## Crystals of space group P4mm: volume per atom, density and density of states near the Fermi level

I ran rev-vdW-DF2 calculations in VASP 6.6.1 for 6 crystals of space group P4mm. The table gives their volume per atom, density and density of states near the Fermi level.

\begin{tabular}{lrrr}
\hline
crystal & volume per atom (Å³) & density (g/cm³) & DOS within 0.2 eV of the Fermi level (states/eV per atom) \\
\hline
CoRhSb2O6 & 11.8 & 7.06 & 0.468 \\
Ni2Ir2SiGe & 12.9 & 12.89 & 0.884 \\
CoPS3 & 17.8 & 3.47 & 0.684 \\
CdCu2PbS4 & 21.4 & 5.59 & 0.449 \\
Mg2Hg2Te2SeS & 24.6 & 6.89 & 0.260 \\
AlInPI & 27.1 & 4.59 & 0.361 \\
\hline
\end{tabular}

Ni2Ir2SiGe has the highest density of states near the Fermi level in the table, at 0.884 states/eV per atom. Mg2Hg2Te2SeS has the lowest, at 0.260 states/eV per atom. Density of states near the Fermi level and volume per atom mostly move in opposite directions. Where the density of states near the Fermi level is higher, the volume per atom is usually smaller. Compare Ni2Ir2SiGe with CoRhSb2O6. Ni2Ir2SiGe has the higher density of states near the Fermi level of the two, 0.884 states/eV per atom against 0.468 states/eV per atom. Its volume per atom is still larger, 12.9 Å³ against 11.8 Å³.